Longitudinal speed of sound, volume per atom and formation energy of crystals of space group Cm

This table covers 6 crystals of space group Cm. Its columns give the longitudinal speed of sound, volume per atom and formation energy, computed with MACE-MPA-0 using MACE 0.3.16. These numbers do not show which crystals can actually be made. A few of them exist only on paper.

\begin{tabular}{lrrr}
\hline
crystal & longitudinal speed of sound (km/s) & volume per atom (Å³) & formation energy (eV/atom) \\
\hline
Si11Ge & 7.79 & 20.785 & 0.001 \\
AlGa3In2As3P3 & 5.01 & 24.036 & -0.348 \\
ZnPb3Se2S2 & 2.07 & 32.958 & -0.488 \\
ZrNb2WN4 & 6.85 & 11.131 & -0.876 \\
Mg2CdCu3O6 & 5.30 & 12.646 & -1.342 \\
Mg2Al3GaO8 & 8.19 & 10.336 & -2.735 \\
\hline
\end{tabular}

In the table, Mg2Al3GaO8 has the highest longitudinal speed of sound. That value is 8.19 km/s. At the other end sits ZnPb3Se2S2, with 2.07 km/s. The volume per atom and the longitudinal speed of sound tend to go opposite ways. A larger volume per atom usually comes with a lower longitudinal speed of sound. There can be exceptions. Not every pair follows this. For Si11Ge, the volume per atom is 20.785 Å³, above the 11.131 Å³ of ZrNb2WN4. But the longitudinal speed of sound of Si11Ge is 7.79 km/s, which is higher than the 6.85 km/s of ZrNb2WN4.